We calculated the mean nearest-neighbour distance and minimum direct gap of 13 crystals of space group P3m1 with r2SCAN+D4 in the unnamed code and give the results in the table. Mean atomic masses are given for comparison. They follow from the formula and are not an output of the calculations.

\begin{tabular}{lrrr}
\hline
crystal & mean nearest-neighbour distance (Å) & minimum direct gap (eV) & mean atomic mass (u) \\
\hline
Cd5HgTe4Se2 & 2.746 & 0.434 & 119.25 \\
ZnCdTe2 & 2.708 & 1.295 & 108.25 \\
AlInSbAs & 2.555 & 0.391 & 84.62 \\
SrZnCdAs2 & 2.737 & 0.539 & 83.05 \\
Ga3InSe4 & 2.497 & 1.174 & 79.98 \\
NaInBr4 & 2.868 & 0.167 & 76.24 \\
GaIn2P3 & 2.448 & 0.995 & 65.38 \\
GaAlAs2 & 2.445 & 1.265 & 61.64 \\
Al2GaAs2P & 2.405 & 1.937 & 50.75 \\
AlGa2AsP2 & 2.372 & 1.812 & 50.55 \\
InAlN2 & 1.947 & 1.416 & 42.45 \\
Al2AsP & 2.395 & 2.410 & 39.96 \\
NaGaO2 & 1.889 & 0.571 & 31.18 \\
\hline
\end{tabular}

Of the crystals in the table, NaInBr4 has the largest mean nearest-neighbour distance, 2.868 Å, and NaGaO2 the smallest, 1.889 Å. In most cases a crystal whose mean atomic mass is higher than another's also has a mean nearest-neighbour distance that is larger. This does not hold for ZnCdTe2 against NaInBr4. With 108.25 u its mean atomic mass is higher than the 76.24 u of NaInBr4, but its mean nearest-neighbour distance is smaller: 2.708 Å compared with 2.868 Å.